# Change in volume per atom and distance to the site's neighbours of point defects in crystals that contain tin

Below are change in volume per atom and distance to the site's neighbours of 12 point defects in crystals that contain tin. None of the values is measured. They were computed in VASP 6.6.1 with PBE.

```
crystal    crystal structure                      defect  change in volume (%)  mean distance to neighbours (Å)
GeSnSe4                  I-4  In-doped, cell of 30 atoms                 −1.77                             2.64
Si5SnC6                 P3m1                     16.7% P                 21.70                             2.18
SnPbSe2                 R-3m  In-doped, cell of 28 atoms                 −0.90                             3.05
GeSn                wurtzite                    5.56% Sb                  1.83                             2.88
SiSn                    Pmm2                      25% As                 −4.15                             2.58
HfSnS4                  Imma   P-doped, cell of 24 atoms                  1.78                             2.65
SiGeSn4N8                 Pm                    12.5% Al                 −2.40                             1.89
Si6SnC7                  R3m                     14.3% N                 −0.68                             1.90
SnC              zinc blende                       25% B                  3.72                             2.25
HfSn3S8                 R-3m  Bi-doped, cell of 24 atoms                  2.20                             2.75
Si5Sn                   P3m1   B-doped, cell of 24 atoms                 −4.12                             2.19
Si3Sn                    R3m   P-doped, cell of 28 atoms                 −0.13                             2.43
```

In this set, the change in volume per atom does not follow the distance to the site's neighbours in any clear way. A mean distance to the site's neighbours of 2.19 Å holds for the 6 crystals that contain silicon. The remaining ones average 2.70 Å.

Si5SnC6 with 16.7% P and B-doped Si5Sn have nearly the same distance to the site's neighbours: 2.18 Å and 2.19 Å. Their changes in volume per atom differ clearly: 21.70 % and −4.12 %. The distance to the site's neighbours spans from 1.89 Å for SiGeSn4N8 with 12.5% Al to 3.05 Å for In-doped SnPbSe2.